We calculate the formation energy, Young's modulus, Poisson's ratio and longitudinal speed of sound of 15 crystals that contain caesium with PET-MAD-S 1.6+D3(BJ) in UPET 0.3.1 and collect the values in the table below.

```
crystal               formation energy (eV/atom)  Young's modulus (GPa)  Poisson's ratio  longitudinal speed of sound (km/s)
CsYF4 (R-3m)                               -4.01                     66            0.307                                 4.5
Cs3Cd2PbF9 (P-3m1)                         -2.77                     62            0.318                                 3.9
CsRbTiF6 (P3m1)                            -3.59                     44            0.266                                 3.6
Cs2SnF6 (Fm-3m)                            -3.04                     42            0.129                                 3.2
CsRbSnF6 (P3m1)                            -3.05                     39            0.278                                 3.2
CsHgSb (P6_3/mmc)                          -0.47                     37            0.228                                 2.6
CsRb4Ca2As3 (I4/mmm)                       -0.74                     36            0.237                                 3.4
Cs5Ca2As3 (I4/mmm)                         -0.74                     33            0.248                                 3.1
Cs4RbCa2As3 (I4/mmm)                       -0.73                     32            0.247                                 3.1
Cs3Rb2Ca2As3 (Imm2)                        -0.73                     32            0.249                                 3.2
Cs7KF8 (Fm-3m)                             -2.92                     32            0.297                                 3.1
CsK2P (Heusler)                            -0.36                     22            0.317                                 3.2
CsRbSnCl6 (F-43m)                          -1.85                     22            0.255                                 2.8
CsKF2 (P4/mmm)                             -2.90                     21            0.366                                 3.1
Cs2HgTe2 (Pbam)                            -0.94                     13            0.323                                 1.9
```

The Young's modulus ranges from 13 GPa for Cs2HgTe2 to 66 GPa for CsYF4. The table shows a tendency for the longitudinal speed of sound to increase with the Young's modulus. Compare CsHgSb with CsK2P: CsHgSb has the higher Young's modulus (37 GPa versus 22 GPa) but the lower longitudinal speed of sound (2.6 km/s versus 3.2 km/s). Crystals that contain fluorine (7 of them) reach a mean Young's modulus of 44 GPa, against 28 GPa for the rest.